# The maximum gap near the Fermi level, change in volume per atom and maximum atomic spin moment of point defects in crystals that contain hafnium, calculated

Listed below are 8 point defects in crystals that contain hafnium with their maximum gap near the Fermi level, change in volume per atom and maximum atomic spin moment. All values were calculated with HSE06, using the unnamed code.

```
crystal    crystal structure                      defect  max. gap near the Fermi level (eV)  change in volume (%)  max. spin moment of an atom (μB)
HfSiO4              I4_1/amd                       25% V                                 3.2                -2.811                              0.98
La2MgHfO6             P2_1/c   N-doped, cell of 40 atoms                                 3.1                 0.462                              0.71
Sr2Hf3O8                C2/m   P-doped, cell of 26 atoms                                 2.1                 3.526                              0.53
HfPbO3                   R3c  Ag-doped, cell of 30 atoms                                 3.0                -3.344                              0.19
Hf2CN4                 P-3m1  Bi-doped, cell of 28 atoms                                 2.2                 2.393                              0.17
SrHfO3                I4/mcm   K-doped, cell of 30 atoms                                 5.4                 0.931                              0.11
HfO2                  Pca2_1                     6.25% H                                 4.0                -0.411                              0.09
HfNb3O6                  R-3  Ta-doped, cell of 40 atoms                                 1.2                -0.554                              0.07
```

Knowing the change in volume per atom of a crystal in this table says little about its maximum gap near the Fermi level.